**Crystals that contain silver: density of states near the Fermi level and formation energy**

The table lists density of states near the Fermi level and formation energy for 7 crystals that contain silver. We compute every value with r2SCAN, running VASP 6.6.1.

```json
[
  {"crystal": "In3Ag2Sn (C2/m)", "DOS within 0.2 eV of the Fermi level (states/eV per atom)": 0.39, "formation energy (eV/atom)": 0.0815},
  {"crystal": "AlCu2Ag (Pm)", "DOS within 0.2 eV of the Fermi level (states/eV per atom)": 0.27, "formation energy (eV/atom)": -0.0079},
  {"crystal": "In4Ag (I4/mmm)", "DOS within 0.2 eV of the Fermi level (states/eV per atom)": 0.40, "formation energy (eV/atom)": 0.0124},
  {"crystal": "LuAgSn (P-62m)", "DOS within 0.2 eV of the Fermi level (states/eV per atom)": 0.13, "formation energy (eV/atom)": -0.5468},
  {"crystal": "AgPbBO4 (I-4)", "DOS within 0.2 eV of the Fermi level (states/eV per atom)": 0.27, "formation energy (eV/atom)": -1.2930},
  {"crystal": "AgSn (R-3m)", "DOS within 0.2 eV of the Fermi level (states/eV per atom)": 0.32, "formation energy (eV/atom)": 0.1307},
  {"crystal": "YAgSn (P6_3mc)", "DOS within 0.2 eV of the Fermi level (states/eV per atom)": 0.14, "formation energy (eV/atom)": -0.6834}
]
```

- Formation energy and density of states near the Fermi level tend to move together here: a higher formation energy usually comes with a higher density of states near the Fermi level.
- Not every pair follows it. LuAgSn has a formation energy of -0.5468 eV/atom and AgPbBO4 one of -1.2930 eV/atom, but the density of states near the Fermi level of LuAgSn is 0.13 states/eV per atom, which is lower than the 0.27 states/eV per atom of AgPbBO4.
- If we scan the density of states near the Fermi level column, In4Ag comes out on top and LuAgSn ends up at the bottom.